## Densities of states near the Fermi level of crystals that contain silicon, a worked exercise

Consider the following 9 crystals that contain silicon. Their densities of states near the Fermi level were calculated using VASP at the MS2 level, and the results are given in the table. All geometries were taken from earlier relaxations with PBEsol. We should add that the mean atomic mass comes from the formula of each crystal rather than from the calculations.

<table>
<tr><th>crystal</th><th>structure</th><th>DOS within 0.2 eV of the Fermi level (states/eV per atom)</th><th>mean atomic mass (u)</th></tr>
<tr><td>Si2GeSnC2</td><td>P3m1</td><td>0.107</td><td>45</td></tr>
<tr><td>Pd6Si2Ge</td><td>P-6</td><td>0.203</td><td>85</td></tr>
<tr><td>PtSi</td><td>Pnma</td><td>0.228</td><td>112</td></tr>
<tr><td>Co2PtSi6</td><td>P-3m1</td><td>0.249</td><td>53</td></tr>
<tr><td>CoPtSi2</td><td>P2_1</td><td>0.385</td><td>78</td></tr>
<tr><td>Zr2HfTaSi4</td><td>Pmm2</td><td>0.450</td><td>82</td></tr>
<tr><td>Ti4Si3Ge</td><td>P2/m</td><td>0.499</td><td>44</td></tr>
<tr><td>LuNi2Si2</td><td>I4/mmm</td><td>0.602</td><td>70</td></tr>
<tr><td>CeCu2Si2</td><td>I4/mmm</td><td>1.053</td><td>65</td></tr>
</table>

No crystal in the table exceeds the density of states near the Fermi level of CeCu2Si2, which is 1.053 states/eV per atom, and none falls below that of Si2GeSnC2, which is 0.107 states/eV per atom. Setting the mean atomic mass against the density of states near the Fermi level, we find no consistent pattern in these crystals.